### Crystals of space group P-4m2 that contain bromine and their calculated bulk modulus, mean nearest-neighbour distance and band gap

Below are the bulk modulus, mean nearest-neighbour distance and band gap of 6 crystals of space group P-4m2 that contain bromine. They were calculated with PBEsol. The program was VASP.

```
crystal  bulk modulus (GPa)  mean nearest-neighbour distance (Å)  band gap (eV)
Co2BrN                98.88                                1.959            0.0
Pt2BrN               138.45                                2.160            0.0
Ni2AsBr               81.43                                2.301            0.0
Cu2BrCl               58.48                                2.325            0.5
Cu2IBr                51.13                                2.478            0.7
CuAgBr2               44.14                                2.484            0.3
```

Where the mean nearest-neighbour distance is larger, the band gap is usually larger too. CuAgBr2 and Cu2BrCl go against this tendency. The mean nearest-neighbour distance of CuAgBr2 is larger, at 2.484 Å against 2.325 Å. Yet its band gap is smaller, at 0.3 eV against 0.5 eV.

Consider the 3 crystals that contain copper. Their band gap has a mean of 0.5 eV. The other crystals have a mean band gap of 0.0 eV. Compare Cu2IBr with CuAgBr2. Their mean nearest-neighbour distance is close, at 2.478 Å and 2.484 Å. Their band gap is clearly different, at 0.7 eV and 0.3 eV.